# Calculated minimum direct gap and surface energy for films that contain hydrogen

This entry recorded the minimum direct gap and surface energy of 10 films that contain hydrogen. All values were calculated at the PBE level with ABINIT.

```
crystal	crystal structure	film	minimum direct gap (eV)	surface energy (J/m²)
KBH4(001)	F-43m	10.0 Å	5.76	0.098
RbH(001)	rock salt	15.1 Å	2.99	0.111
Cs3HBr2(11-20)	P-6m2	7.3 Å	2.23	0.144
Li2PdH4(101)	I4/mmm	11.0 Å	1.90	0.194
SrH2(111)	fluorite	6.8 Å	3.18	0.297
CaHCl(11-20)	P6_3/mmc	3.8 Å	3.05	0.346
BaHCl(100)	P4/nmm	8.8 Å	3.77	0.391
AlH3(010)	Pnnm	11.1 Å	2.87	0.455
CaH2(010)	Pnma	8.9 Å	3.34	0.648
LiH(110)	rock salt	14.2 Å	3.06	0.725
```

The surface energy of a crystal here gave no useful indication of its minimum direct gap. Of the crystals listed, LiH(110) had the highest surface energy, 0.725 J/m², and KBH4(001) had the lowest surface energy, 0.098 J/m².